**Calculated volume per atom and Poisson's ratio of crystals that contain tin**

Calculations with rev-vdW-DF2 in CP2K provided the volume per atom and Poisson's ratio of 10 crystals that contain tin, which are listed in the table below. The mean atomic mass follows from the chemical formula, so it does not depend on the calculations.

```
crystal	structure	mean atomic mass (u)	volume per atom (Å³)	Poisson's ratio
YAuSn	half-Heusler	134.86	25.333	0.2837
ZnSnS2	R3m	62.05	25.314	0.2774
SnC3	P-4m2	38.69	10.507	0.2762
SnSe2	CdI2 type	92.22	26.908	0.2693
Pt2SnS6	P-31m	77.91	20.914	0.2592
PtSnSe3S	C2/m	97.13	23.220	0.2462
SnBiSbTe4	R3m	137.12	34.641	0.2372
KSnP	P6_3mc	62.93	30.196	0.2275
SrSnO3	cubic perovskite	50.87	14.001	0.2252
Si2GeSn	P-4m2	61.88	25.044	0.2124
```

Here the Poisson's ratio varies without clear regard to the mean atomic mass. With 0.2837, the Poisson's ratio of YAuSn is the highest in the table. That of Si2GeSn, 0.2124, is the lowest. ZnSnS2 and Si2GeSn differ little in mean atomic mass (62.05 u and 61.88 u) but markedly in Poisson's ratio (0.2774 and 0.2124).